I used Quantum ESPRESSO with LDA to calculate the minimum direct gap, refractive index and birefringence of 8 crystals of two elements. The table collects the results. I had relaxed the crystal structures with PBEsol before these calculations. I did not calculate the mean atomic mass. It follows directly from the formula of each crystal.

| crystal | mean atomic mass (u) | minimum direct gap (eV) | long-wavelength refractive index | birefringence, extraordinary less ordinary index |
|---|---|---|---|---|
| BeO (P4_2/mnm) | 13 | 7.2 | 1.7 | -0.0144 |
| BeO (rock salt) | 13 | 8.8 | 1.9 | 0.0000 |
| BeF2 (P6_222) | 16 | 7.9 | 1.3 | 0.0023 |
| SrO2 (I4/mmm) | 40 | 2.7 | 1.8 | 0.0764 |
| ZrO2 (I4_1/amd) | 41 | 4.1 | 2.1 | -0.0475 |
| ZrO2 (P4_2/mnm) | 41 | 3.6 | 2.3 | 0.1406 |
| BaO2 (I4/mmm) | 56 | 2.0 | 1.9 | 0.0790 |
| HfO2 (P4_2/mnm) | 70 | 3.9 | 2.2 | 0.1300 |

As a rule, the minimum direct gap falls as the mean atomic mass rises in this table, though not in every case. The tendency does not hold for HfO2 and SrO2. The mean atomic mass of HfO2 is higher (70 u against 40 u), but its minimum direct gap (3.9 eV) is larger than that of SrO2 (2.7 eV). The minimum direct gap ranges from 2.0 eV for BaO2 to 8.8 eV for BeO (rock salt).